Here are 18 films that contain gallium. For each one we give the band gap, electron affinity and ionisation energy, calculated with HSE06 in the unnamed plane-wave code. We did not relax the structures with the same method. That step was done with PBEsol.

| crystal | crystal structure | film | band gap (eV) | electron affinity (eV) | ionisation energy (eV) |
|---|---|---|---|---|---|
| LuGaO3(001) | C2/m | 6.0 Å | 3.575 | 3.80 | 7.37 |
| MgGaInO4(11-20) | R3m | 8.4 Å | 3.347 | 3.59 | 6.94 |
| GaIn3N4(11-20) | R3m | 6.9 Å | 1.571 | 4.34 | 5.91 |
| GaIn3AsN3(11-20) | P3m1 | 3.6 Å | 2.241 | 3.62 | 5.86 |
| GaP(110) | zinc blende | 21.1 Å | 1.707 | 4.06 | 5.77 |
| Ga5AsP4(11-20) | R3m | 7.8 Å | 1.804 | 3.91 | 5.71 |
| GaCuO2(100) | Pna2_1 | 13.3 Å | 1.032 | 4.63 | 5.66 |
| Ga2HgSe2(010) | C2/m | 5.6 Å | 1.300 | 4.09 | 5.39 |
| Na2GaCoO4(010) | C2/m | 5.9 Å | 2.998 | 2.36 | 5.36 |
| Al2Ga3InSb6(10-10) | P31m | 6.6 Å | 1.003 | 4.34 | 5.35 |
| GaIn2As3(11-20) | P3m1 | 8.4 Å | 1.636 | 3.70 | 5.34 |
| AlGa2SbAs2(11-20) | P3m1 | 8.2 Å | 1.393 | 3.90 | 5.29 |
| AlGaInSb3(100) | Imm2 | 4.4 Å | 1.516 | 3.69 | 5.21 |
| Al2GaSb3(11-20) | P3m1 | 10.9 Å | 0.987 | 4.13 | 5.12 |
| GaSb(11-20) | wurtzite | 10.8 Å | 1.359 | 3.67 | 5.03 |
| Ga2AsN(11-20) | P3m1 | 9.0 Å | 0.970 | 4.03 | 5.00 |
| GaAlN2(110) | – | 8 Å, Al at the surface | 2.151 | 2.67 | 4.82 |
| Y2ScGaN4(11-20) | R3m | 6.6 Å | 2.046 | 1.75 | 3.79 |

In most cases a larger band gap goes with a smaller electron affinity. Compare LuGaO3(001) with Y2ScGaN4(11-20). The band gap is 3.575 eV for LuGaO3(001) and 2.046 eV for Y2ScGaN4(11-20). By the tendency, you would expect the opposite of what we find: the electron affinity of LuGaO3(001) is larger, 3.80 eV against 1.75 eV. LuGaO3(001) has the largest band gap in the table, at 3.575 eV. Ga2AsN(11-20) has the smallest band gap, at 0.970 eV. Among the crystals that contain oxygen, 4 in all, the mean band gap is 2.738 eV. Among the others it is 1.549 eV.